### Data set on point defects in crystals that contain indium: distance to the site's neighbours and change in volume per atom

Listed below are 10 point defects in crystals that contain indium and their distance to the site's neighbours and change in volume per atom, each computed in UPET 0.3.1 with PET-OMat-S+D3(BJ).

```
crystal	crystal structure	defect	mean distance to neighbours (Å)	change in volume (%)
GaInSe2	P-3m1	25% Fe, −1.2% biaxial strain in the (0001) plane	2.286	-5.57
InN	zinc blende	Ge-doped, cell of 32 atoms	1.920	-1.92
InBrO	Pmmn	12.5% S	2.501	-1.57
InCdAgSe3	Cm	Al-doped, cell of 36 atoms	2.430	-0.99
Ga3InSe4	P3m1	Zn-doped, cell of 32 atoms	2.465	-0.59
AlGaIn2Sb4	Pmm2	Zn-doped, cell of 32 atoms	2.642	-0.38
InCuSe2	I-42d	25% As	2.620	-0.30
GaIn7As8	Pm	7.14% Sn	2.653	0.44
Al2In3As3P2	R3m	Pb-doped, cell of 30 atoms	2.677	1.13
Ga3InTe4	P3m1	Pb-doped, cell of 32 atoms	2.944	1.66
```

A broad positive relation between distance to the site's neighbours and change in volume per atom is observed: a larger distance to the site's neighbours mostly goes with a larger change in volume per atom. This does not hold for GaInSe2 with 25% Fe compared with Ge-doped InN. With a larger distance to the site's neighbours, 2.286 Å versus 1.920 Å, GaInSe2 with 25% Fe nonetheless has a smaller change in volume per atom, −5.57 % versus −1.92 %. The mean change in volume per atom is −1.86 % among the 4 crystals that contain selenium and −0.11 % among those that do not.